**Computed minimum optical phonon frequency and shear modulus for crystals that contain rhodium**

Below are MACE-MPA-0 values of minimum optical phonon frequency and shear modulus for 10 crystals that contain rhodium, all calculated with MACE.

| crystal | structure | min. optical phonon at Γ (cm⁻¹) | shear modulus (GPa) |
|---|---|---|---|
| Al4CuRh | C2/m | 71.61 | 47.28 |
| Al4Rh3 | Cm | 79.55 | 48.94 |
| InFe3Rh4 | Pmmm | 53.47 | 56.14 |
| Fe5Rh4Ir | P4/m | 81.42 | 56.75 |
| Hf2Al3Rh | R-3m | 78.38 | 79.37 |
| Co3Rh | Pmm2 | 115.19 | 97.49 |
| V4Fe7RhSi4 | P-43m | 134.16 | 104.39 |
| Al6Co5Rh | P4/mmm | 79.39 | 112.41 |
| NiRhRu2 | P3m1 | 110.49 | 136.91 |
| Rh2Ru | Immm | 132.03 | 174.20 |

- Values of minimum optical phonon frequency range from 53.47 cm⁻¹ for InFe3Rh4 to 134.16 cm⁻¹ for V4Fe7RhSi4.
- Across the table, a higher minimum optical phonon frequency and a higher shear modulus generally occur together.
- The trend does not hold for Al4Rh3 and Hf2Al3Rh, among others: Al4Rh3 has the higher minimum optical phonon frequency of the two (79.55 cm⁻¹ against 78.38 cm⁻¹) but a lower shear modulus (48.94 GPa against 79.37 GPa).
- Fe5Rh4Ir and Al6Co5Rh likewise deviate from the trend. With 81.42 cm⁻¹, the minimum optical phonon frequency of Fe5Rh4Ir is higher than the 79.39 cm⁻¹ of Al6Co5Rh, but the shear modulus of Fe5Rh4Ir is lower: 56.75 GPa against 112.41 GPa.